Calculated Poisson's ratio, minimum optical phonon frequency and effective electron mass of crystals that contain selenium

We report here the Poisson's ratio, minimum optical phonon frequency and effective electron mass of 9 crystals that contain selenium, as calculated at the PBE level in the unnamed code.

```
crystal      structure  Poisson's ratio  min. optical phonon at Γ (cm⁻¹)  electron mass (mₑ)
MgPb2Te2Se       P-3m1           0.2760                               45                0.24
Mg6TeSe4S         P3m1           0.3431                               29                0.21
Mg3Te2Se          P3m1           0.3368                               35                0.19
ZnAl2Se4           I-4           0.2390                               80                0.18
CdPbSe2           R-3m           0.3237                               49                0.18
GePb4Te2Se3         Cm           0.3489                               30                0.18
Zn3Cd3Se5S        P3m1           0.3305                               24                0.08
Al3GaSe6            R3           0.3028                               79                0.06
CdSe          wurtzite           0.3517                               35                0.06
```

At 0.3517, the Poisson's ratio of CdSe is the highest in the set. The lowest value, 0.2390, belongs to ZnAl2Se4. In general, the Poisson's ratio tends to be lower where the minimum optical phonon frequency is higher.

The comparison of CdSe with Zn3Cd3Se5S runs counter to this trend. Although CdSe has the higher minimum optical phonon frequency of the two (35 cm⁻¹ against 24 cm⁻¹), its Poisson's ratio is higher (0.3517 against 0.3305). ZnAl2Se4 and Al3GaSe6 are almost indistinguishable in minimum optical phonon frequency (80 cm⁻¹ against 79 cm⁻¹), yet their Poisson's ratio differs substantially, being 0.2390 for ZnAl2Se4 and 0.3028 for Al3GaSe6.